# Calculated values of Grüneisen parameter and entropy at 298 K for crystals of two elements

For 14 crystals of two elements, the Grüneisen parameter and entropy at 298 K were calculated with PBEsol, using Quantum ESPRESSO, and are given in the following table.

| crystal | structure | Grüneisen parameter at 300 K | entropy at 298 K (J/(K·mol of atoms)) |
|---|---|---|---|
| RhTe | NiAs type | 2.34 | 40.0 |
| ScAu2 | I4/mmm | 2.17 | 40.4 |
| AuSn | NiAs type | 2.06 | 48.6 |
| Mg2Cd | Cmcm | 1.82 | 37.1 |
| CaPd | CsCl type | 1.77 | 41.8 |
| RbBr | rock salt | 1.59 | 54.1 |
| TiSe | WC type | 1.54 | 26.0 |
| CaAl2 | cubic Laves | 1.52 | 28.4 |
| YAl | CsCl type | 1.48 | 32.5 |
| LaIn | CsCl type | 1.38 | 49.7 |
| AlCl3 | R-3c | 1.21 | 27.9 |
| CaSi2 | R-3m | 1.07 | 24.9 |
| SiGe7 | P-43m | 0.72 | 30.5 |
| La3Y | Cu3Au type | 0.53 | 53.7 |

The highest entropy at 298 K in the table belongs to RbBr, with 54.1 J/(K·mol of atoms), and the lowest to CaSi2, with 24.9 J/(K·mol of atoms). The entropy at 298 K gives no reliable indication of the Grüneisen parameter in this set. With almost equal entropy at 298 K, at 54.1 J/(K·mol of atoms) for RbBr and 53.7 J/(K·mol of atoms) for La3Y, the two crystals differ distinctly in Grüneisen parameter, at 1.59 and 0.53 respectively.